Computed band gaps for crystals of three elements

Calculations with HSEsol in the unnamed plane-wave code gave the band gaps listed here for 9 crystals of three elements. The geometries used here came from an earlier relaxation with PBEsol. The mean atomic mass was derived from the formula rather than computed.

| crystal | structure | band gap (eV) | mean atomic mass (u) |
|---|---|---|---|
| KInTe2 | I4/mcm | 1.626 | 102.28 |
| InBi2N3 | P-3m1 | 0.000 | 95.80 |
| WMoN2 | P3m1 | 0.000 | 76.95 |
| Ga3As2P | Imm2 | 1.716 | 65.00 |
| HfTi3N4 | P4/mmm | 0.000 | 47.26 |
| TaVO5 | P2/m | 1.592 | 44.56 |
| Sc2GaN3 | P-6m2 | 1.918 | 33.61 |
| MgZnO2 | P-4m2 | 3.581 | 30.42 |
| Mg3ZnO4 | R-3m | 5.094 | 25.29 |

- Where the band gap was larger, the mean atomic mass was usually lower.
- A counterexample was KInTe2 compared with HfTi3N4. Its band gap of 1.626 eV exceeded the 0.000 eV of HfTi3N4, but its mean atomic mass of 102.28 u was higher than the 47.26 u of HfTi3N4.
- Ga3As2P and TaVO5 likewise departed from the tendency. With 1.716 eV, Ga3As2P had a larger band gap than TaVO5, which had 1.592 eV, but the mean atomic mass of Ga3As2P (65.00 u) was higher than that of TaVO5 (44.56 u).